### Results: Fermi velocity and density of states near the Fermi level of crystals that contain zinc

For 6 crystals that contain zinc, the Fermi velocity and density of states near the Fermi level were computed with PBE using GPAW 26.7.0, and the results are collected in the following table. The crystal structures used here had previously been relaxed with r2SCAN.

| crystal | structure | mean Fermi velocity (×10⁵ m/s) | DOS within 0.2 eV of the Fermi level (states/eV per atom) |
|---|---|---|---|
| Zr2Zn | I4/mmm | 3.17 | 1.09 |
| HgZnTe2 | R-3m | 6.07 | 0.59 |
| ZnCdTe2 | R-3m | 5.42 | 0.47 |
| ZnPbSe2 | P4mm | 5.48 | 0.24 |
| ZnPbTe2 | R-3m | 5.69 | 0.19 |
| ZnGeAs2 | R3m | 4.67 | 0.16 |

When the Fermi velocity is compared with the density of states near the Fermi level across the table, no systematic trend emerges. Separating the 3 crystals that contain tellurium from the others gives mean Fermi velocities of 5.73 ×10⁵ m/s and 4.44 ×10⁵ m/s, respectively. Of the crystals listed, HgZnTe2 has the highest Fermi velocity, 6.07 ×10⁵ m/s, and Zr2Zn has the lowest Fermi velocity, 3.17 ×10⁵ m/s.